# Memo on Fermi velocity, basal-plane product of resistivity and mean free path and electron–phonon coupling constant of crystals that contain vanadium

The table below lists the Fermi velocity, basal-plane product of resistivity and mean free path and electron–phonon coupling constant of 7 crystals that contain vanadium, which I calculated with r2SCAN in the unnamed plane-wave code.

\begin{tabular}{lrrr}
\hline
crystal & mean Fermi velocity (×10⁵ m/s) & basal-plane product of resistivity and mean free path (×10⁻¹⁶ Ω m²) & electron–phonon coupling λ \\
\hline
V2In (I4/mmm) & 3.8 & 8.9 & 0.270 \\
V3W (P4/mmm) & 4.0 & 4.6 & 0.951 \\
V2Al (I4/mmm) & 3.0 & 7.8 & 0.429 \\
VNi3 (I4/mmm) & 2.9 & 12.5 & 0.188 \\
VW2 (I4/mmm) & 6.9 & 8.1 & 0.226 \\
V2Ga (I4/mmm) & 2.9 & 7.5 & 0.428 \\
NbVN2 (P-6m2) & 3.3 & 23.5 & 0.203 \\
\hline
\end{tabular}

The electron–phonon coupling constant ranges from 0.188 for VNi3 to 0.951 for V3W. Sorting the table by electron–phonon coupling constant puts most crystals in roughly the reverse order by basal-plane product of resistivity and mean free path, so a larger electron–phonon coupling constant usually means a smaller basal-plane product of resistivity and mean free path. Not every crystal fits. Compared with VW2, V2In has a larger electron–phonon coupling constant (0.270 versus 0.226) but a larger basal-plane product of resistivity and mean free path (8.9 ×10⁻¹⁶ Ω m² versus 8.1 ×10⁻¹⁶ Ω m²). In V2Al 0.429, V2Ga 0.428, V2In 0.270, where a single element is replaced by the next one down its group each time, the electron–phonon coupling constant decreases throughout.